Here 9 crystals of space group P-6m2 are listed with elastic constant C44, c-axis thermal expansion coefficient at 300 K and Fermi velocity. These values were calculated in VASP 6.6.1 with PBEsol.

```
crystal  C44 (GPa)  c-axis thermal expansion coefficient at 300 K (×10⁻⁶/K)  mean Fermi velocity (×10⁵ m/s)
Al3Rh           15                                                      8.2                             5.3
Al3Ni           17                                                     10.2                             6.0
Al3Pt           31                                                     11.3                             7.2
NiRh3           78                                                     10.1                             2.8
NiIr3           92                                                      9.6                             3.4
NiIrRu2        112                                                      8.1                             4.0
NiRu2Mo        113                                                      8.7                             3.1
ZrMoC2         116                                                      4.8                             4.4
NiRu3          129                                                      7.5                             4.1
```

At 11.3 ×10⁻⁶/K, Al3Pt has the largest c-axis thermal expansion coefficient at 300 K in the table. At the other end stands ZrMoC2, with 4.8 ×10⁻⁶/K. In most pairs of crystals, the one with the higher elastic constant C44 has the smaller c-axis thermal expansion coefficient at 300 K. Compare NiRh3 with Al3Rh. The elastic constant C44 of NiRh3 is higher: 78 GPa against 15 GPa. The c-axis thermal expansion coefficient at 300 K of NiRh3 is larger: 10.1 ×10⁻⁶/K against 8.2 ×10⁻⁶/K. The 3 crystals that contain aluminium have a mean c-axis thermal expansion coefficient at 300 K of 9.9 ×10⁻⁶/K. For the others the mean is 8.1 ×10⁻⁶/K.